Listed here are the band gap, surface energy and work function of 7 films with (11-20) faces, each value calculated with PBE in GPAW.

| crystal | crystal structure | film | band gap (eV) | surface energy (J/m²) | work function (eV) |
|---|---|---|---|---|---|
| RuMo(11-20) | WC type | 6.9 Å | 0.0 | 2.7 | 4.12 |
| Ti(11-20) | hcp | 4.4 Å | 0.0 | 1.9 | 3.36 |
| MnCrTe2(11-20) | R3m | 4.4 Å | 0.0 | 0.3 | 4.54 |
| CaAlSi(11-20) | P-6m2 | 16.8 Å | 0.0 | 1.0 | 4.12 |
| Zn3CuAg(11-20) | P3m1 | 8.5 Å | 0.0 | 0.8 | 4.24 |
| Zr2Rh2BiSb(11-20) | R3m | 6.8 Å | 0.0 | 1.4 | 3.94 |
| Zr(11-20) | hcp | 6.5 Å | 0.0 | 1.7 | 3.10 |

Of the crystals listed, RuMo(11-20) has the highest surface energy (2.7 J/m²) and MnCrTe2(11-20) the lowest surface energy (0.3 J/m²). In most pairs of crystals, the one with the larger work function has the lower surface energy. One deviation concerns RuMo(11-20) and Zr(11-20): with 4.12 eV against 3.10 eV, RuMo(11-20) has the larger work function, yet its surface energy, 2.7 J/m², is higher than the 1.7 J/m² of Zr(11-20).